In the table, 12 point defects in crystals that contain magnesium are given with their maximum shift of a host atom, defect formation energy and outward shift of the neighbours, which were obtained from PBEsol calculations in the unnamed plane-wave code.

| crystal | crystal structure | defect | max. shift of a host atom (Å) | defect formation energy (eV) | mean outward shift of neighbours (Å) |
|---|---|---|---|---|---|
| Mg2Cd2Te3Se | Pmmm | Cd-on-Mg antisite, cell of 32 atoms | 0.053 | 1.278 | 0.0 |
| La2MgZn3Al4 | P-4m2 | Mg-on-La antisite, cell of 30 atoms | 0.066 | 2.715 | 0.0 |
| MgZnO2 | P3m1 | Zn vacancy (site 1 of 3), cell of 47 atoms | 0.107 | 5.306 | 0.1 |
| MgCd5S6 | P3m1 | Cd vacancy (site 3 of 5), cell of 47 atoms | 0.112 | 4.146 | -0.1 |
| MgHfFe2Re2 | Pm | Re vacancy (site 3 of 4), cell of 35 atoms | 0.114 | 1.840 | 0.0 |
| MgTaNbO6 | P-42_1m | Mg-on-Ta antisite, cell of 36 atoms | 0.163 | 8.463 | 0.1 |
| Mg3HfNi8 | R3m | Ni-on-Mg antisite (next to 3 Hf, 1 Mg and 12 Ni), cell of 36 atoms | 0.178 | 0.601 | 0.0 |
| MgZn7O8 | Amm2 | O vacancy (site 1 of 5), cell of 31 atoms | 0.221 | 3.794 | -0.2 |
| MgZnCd2S4 | Pm | Mg vacancy, −1.2% biaxial strain in the (001) plane, cell of 31 atoms | 0.260 | 5.565 | -0.1 |
| Mg3Sb2 | P-3m1 | Mg vacancy (7-fold site), −1.5% biaxial strain in the (0001) plane, cell of 44 atoms | 0.343 | 1.585 | -0.2 |
| MgZn5Te3S3 | Pm | Zn-on-Te antisite (site 1 of 3), cell of 24 atoms | 0.443 | 3.088 | -0.1 |
| MgCdTe2 | R3m | Te vacancy (next to 3 Cd and 1 Mg), cell of 27 atoms | 0.764 | 2.780 | -0.4 |

When the outward shift of the neighbours and the defect formation energy are compared across the table, no consistent relation is found. Among the listed crystals, 3 contain oxygen. Their mean defect formation energy is 5.854 eV, against 2.622 eV for the others. Among the listed crystals, the defect formation energy is highest for the Mg-on-Ta antisite in MgTaNbO6, at 8.463 eV, and lowest for the Ni-on-Mg antisite in Mg3HfNi8, at 0.601 eV. Defect energies are for neutral defects, with atoms exchanged with the pure elements.